Using PBEsol as implemented in VASP, we obtain the Grüneisen parameter and linear thermal expansion coefficient at 300 K of 8 crystals that contain lead, shown in the table. The mean atomic mass follows from the formula alone and is not a result of the calculations.

| crystal | structure | Grüneisen parameter at 300 K | mean atomic mass (u) | linear thermal expansion at 300 K (×10⁻⁶/K) |
|---|---|---|---|---|
| PbTiO3 | P4mm | 0.01 | 61 | 0.3 |
| Mg3PbB | Pm-3m | 1.42 | 58 | 16.4 |
| Ca3PbS4 | Pm-3m | 1.54 | 57 | 13.8 |
| Nb6SnPb | Pm-3 | 1.85 | 110 | 7.9 |
| LaPb3S4 | Pm-3m | 1.97 | 111 | 16.7 |
| PbBrF | P4/nmm | 2.18 | 102 | 29.6 |
| SrPb3S4 | Pm-3m | 2.31 | 105 | 20.0 |
| SnPbTe2 | P4/mmm | 2.42 | 145 | 21.5 |

In most cases, the crystal with the larger Grüneisen parameter also has the larger linear thermal expansion coefficient at 300 K. Compared with Mg3PbB, Nb6SnPb has a larger Grüneisen parameter (1.85 against 1.42) but a smaller linear thermal expansion coefficient at 300 K (7.9 ×10⁻⁶/K against 16.4 ×10⁻⁶/K), contrary to the trend.